Films with (100) faces: calculated ionisation energy, surface energy and electron affinity

The table below gives the ionisation energy, surface energy and electron affinity for 14 films with (100) faces. All values were obtained from PBEsol calculations carried out in SIESTA.

| crystal | crystal structure | film | ionisation energy (eV) | surface energy (J/m²) | electron affinity (eV) |
|---|---|---|---|---|---|
| SiGeO4(100) | P-42_1m | 6.5 Å | 8.4 | 1.25 | 5.433 |
| TiO2(100) | C2/m | 5.8 Å | 7.9 | 0.52 | 4.550 |
| ZrHfO4(100) | P2_1 | 5.0 Å | 7.2 | 1.76 | 3.820 |
| Al2O3(100) | C2/m | 11.5 Å | 7.1 | 0.99 | 2.696 |
| BaZrS3(100) | Pnma | 7.1 Å | 6.0 | 0.58 | 4.442 |
| ZrHfSe4(100) | I-4m2 | 10.5 Å | 5.7 | 0.35 | 5.248 |
| AlGa2P3(100) | I-4m2 | 7.7 Å | 5.4 | 0.93 | 4.236 |
| MgZn3O4(100) | Imm2 | 3.5 Å | 5.3 | 1.34 | 3.359 |
| Rb2CuBr2Cl2(100) | Cmce | 8.1 Å | 4.6 | 0.07 | 4.507 |
| Ba2ZrS4(100) | I4/mmm | 7.4 Å | 4.1 | 0.60 | 3.308 |
| LiLaBi2(100) | P4/nmm | 4.5 Å | 3.8 | 0.77 | 3.717 |
| BaFe2S2O(100) | Pmmn | 5.8 Å | 3.3 | 0.55 | 3.266 |
| SrYCoO4(100) | I4mm | 3.7 Å | 3.0 | 1.08 | 2.903 |
| NaYBi(100) | I4/mmm | 4.8 Å | 2.3 | 0.65 | 2.280 |

Values of the ionisation energy span the interval between 2.3 eV, found for NaYBi(100), and 8.4 eV, found for SiGeO4(100). The electron affinity and the ionisation energy are positively correlated: where the electron affinity is larger, the ionisation energy is usually higher too.

For Rb2CuBr2Cl2(100) and Al2O3(100) the trend is reversed: Rb2CuBr2Cl2(100) has the larger electron affinity of the two (4.507 eV against 2.696 eV), while its ionisation energy is lower (4.6 eV against 7.1 eV). ZrHfSe4(100) and ZrHfO4(100) provide another counterexample, since ZrHfSe4(100) combines the larger electron affinity of the two (5.248 eV vs. 3.820 eV) with an ionisation energy that is lower than that of ZrHfO4(100) (5.7 eV vs. 7.2 eV). TiO2(100) and Rb2CuBr2Cl2(100) have nearly the same electron affinity (4.550 eV and 4.507 eV) but clearly different values of the ionisation energy (7.9 eV and 4.6 eV).